### Table of minimum direct gap and volume per atom for crystals of space group Cm that contain nitrogen

The values in the following table are the minimum direct gap and volume per atom of 14 crystals of space group Cm that contain nitrogen. I obtained them from PBEsol calculations carried out in VASP. Of the quantities listed, only the mean atomic mass is not a calculated value, because it is given by the formula.

| crystal | minimum direct gap (eV) | mean atomic mass (u) | volume per atom (Å³) |
|---|---|---|---|
| Al6PN5 | 0.6 | 21.9 | 11.8 |
| Ga7As2P3N2 | 0.4 | 54.2 | 17.8 |
| Al2InN3 | 1.6 | 35.1 | 12.0 |
| YSc5GaN7 | 0.9 | 34.4 | 11.5 |
| Sc3Ga2InN6 | 1.4 | 39.4 | 10.9 |
| Al4As2PN | 0.2 | 37.8 | 18.5 |
| GaPN2O | 3.8 | 28.9 | 11.8 |
| Al3Ga4P3N4 | 0.3 | 36.3 | 14.3 |
| YScC3N6 | 2.2 | 23.1 | 11.6 |
| AlAs2N3 | 0.7 | 36.5 | 13.0 |
| AlGa3P2N2 | 0.4 | 40.8 | 15.5 |
| AlGaIn2N4 | 0.8 | 47.8 | 13.1 |
| AlGa4BN6 | 2.5 | 33.4 | 10.2 |
| Y3Al2GaIn2N8 | 1.4 | 45.8 | 11.9 |

The volume per atom ranges from 10.2 Å³ for AlGa4BN6 to 18.5 Å³ for Al4As2PN. On the whole, the minimum direct gap is smaller where the volume per atom is larger. GaPN2O has a larger volume per atom than Sc3Ga2InN6 (11.8 Å³ against 10.9 Å³), yet its minimum direct gap is larger: 3.8 eV against 1.4 eV. Among the crystals that contain arsenic, 3 in all, the volume per atom averages 16.4 Å³. The remaining crystals average 12.2 Å³. With volumes per atom of 12.0 Å³ and 11.8 Å³, Al2InN3 and GaPN2O are almost alike in this respect. Their minimum direct gaps, 1.6 eV and 3.8 eV, are not.